For 12 crystals that contain titanium we calculated the degree of spin polarisation near the Fermi level and net spin moment per atom with LDA, running FLEUR, and the results are summarised below. The crystal structures had been relaxed beforehand with PBE. The mean atomic mass is not a calculated result but follows from the formula.

| crystal | degree of spin polarisation (%) | net moment per atom (μB) | mean atomic mass (u) |
|---|---|---|---|
| TiMnCo2 (Heusler) | 39 | 1.217 | 55.2 |
| TiAg (CsCl type) | 2 | 0.345 | 77.9 |
| TiCu (NiAs type) | 19 | 0.264 | 55.7 |
| TiCuBi (P6_3/mmc) | 2 | 0.158 | 106.8 |
| TiNbO4 (P-4m2) | 67 | 0.134 | 34.1 |
| TiPbN2 (P-6m2) | 18 | 0.133 | 70.8 |
| TiAl3O6 (R3) | 100 | 0.100 | 22.5 |
| TiCr2Ge6 (C222) | 8 | 0.095 | 65.3 |
| Ti4CoNiCu2 (P4mm) | 15 | 0.083 | 54.5 |
| TiCoCu2 (Pmmm) | 19 | 0.057 | 58.5 |
| HfTiCoSi2 (I-4m2) | 6 | 0.049 | 68.3 |
| TiIrO3 (R3c) | 5 | 0.034 | 57.6 |

Of these crystals, TiMnCo2 has the largest net spin moment per atom, at 1.217 μB, whilst TiIrO3 has the smallest net spin moment per atom, at 0.034 μB. In this table there is no clear relation between degree of spin polarisation near the Fermi level and net spin moment per atom.